Calculated maximum zone-centre phonon frequency without LO shift, mean nearest-neighbour distance and formation energy for crystals that contain barium

For 15 crystals that contain barium, the table reports the maximum zone-centre phonon frequency without LO shift, mean nearest-neighbour distance and formation energy. These are calculated values: MACE 0.3.16 was used with MACE-MPA-0 throughout. The mean atomic mass needs no calculation. It is given by the formula of each crystal. Calculations of this kind do not show whether all of these crystals can be made, and some of them exist only on paper.

| crystal | structure | mean atomic mass (u) | max. phonon at Γ, no LO shift (cm⁻¹) | mean nearest-neighbour distance (Å) | formation energy (eV/atom) |
|---|---|---|---|---|---|
| BaHfGe | P4/nmm | 129 | 137.3 | 3.02 | −0.4380 |
| Ba6GeTeN2 | P-6m2 | 105 | 346.3 | 2.91 | −0.7059 |
| BaZrAu2Se4 | Imm2 | 117 | 231.3 | 2.66 | −0.7857 |
| BaCa2Sb2 | Cmc2_1 | 92 | 207.0 | 3.22 | −1.0379 |
| Ba2YCu5S6 | C2/m | 62 | 362.7 | 2.45 | −1.1074 |
| Ba2BiSbO6 | R-3 | 70 | 665.3 | 2.21 | −2.1965 |
| BaCaSn2O6 | Amm2 | 51 | 721.4 | 2.17 | −2.2917 |
| BaGeO3 | P6_3mc | 52 | 627.5 | 2.10 | −2.3094 |
| Ba2SiGeO6 | Fm-3m | 47 | 611.3 | 2.08 | −2.4034 |
| Ba2TiPbO6 | P4/mmm | 63 | 642.9 | 2.20 | −2.4895 |
| BaZr2SnO6 | P4/mmm | 53 | 729.4 | 2.28 | −2.8964 |
| BaCaZrTiO6 | F-43m | 41 | 792.9 | 2.17 | −3.2534 |
| BaSc2ZrO6 | P2_1/c | 41 | 787.5 | 2.06 | −3.3235 |
| Ba3Zr2HfO9 | P-3m1 | 61 | 743.9 | 2.29 | −3.4293 |
| BaCaHf2O6 | I4mm | 63 | 796.3 | 2.18 | −3.4785 |

The highest formation energy in the table belongs to BaHfGe, at −0.4380 eV/atom. The lowest belongs to BaCaHf2O6, at −3.4785 eV/atom. Crystals with a higher formation energy mostly have a lower maximum zone-centre phonon frequency without LO shift, though not in every case.

Not every pair follows the trend. Ba2BiSbO6, whose formation energy is higher than that of Ba2SiGeO6 (−2.1965 eV/atom versus −2.4034 eV/atom), has a maximum zone-centre phonon frequency without LO shift of 665.3 cm⁻¹, which is higher than the 611.3 cm⁻¹ found for Ba2SiGeO6. Among the crystals, 10 contain oxygen. Their mean formation energy is −2.8072 eV/atom, compared with −0.8150 eV/atom for the others.